We look at 13 crystals of space group P-1. Their maximum atomic spin moments were calculated with r2SCAN. The code was VASP. Before these calculations, the structures had been relaxed with PBE+U. The mean atomic mass does not depend on the method. It follows from the formula.

```
crystal	max. spin moment of an atom (μB)	mean atomic mass (u)
Na2Li3Fe5O10	4.10	25.3
NaNiSi3O8	2.02	22.6
KFeSi3O8	4.10	23.6
Sr2VRuO6	1.20	42.3
Ba2VMn2F12	4.49	39.0
K4Mn3O6	3.53	32.1
NaMn2Si3O9	4.23	24.1
NiCu2AgF7	1.75	38.8
K4CoGe2O7	2.63	33.8
Rb4FeGe2O7	3.64	46.8
Sr2CrTeO6	3.51	45.1
CaNiP2O7	1.74	24.8
YVGeO5	1.88	36.6
```

Is maximum atomic spin moment related to mean atomic mass in this table? Not in any clear way. The largest maximum atomic spin moment in the table belongs to Ba2VMn2F12. The smallest belongs to Sr2VRuO6. Ba2VMn2F12 and NiCu2AgF7 have nearly the same mean atomic mass: 39.0 u and 38.8 u. Their maximum atomic spin moment differs clearly: 4.49 μB against 1.75 μB.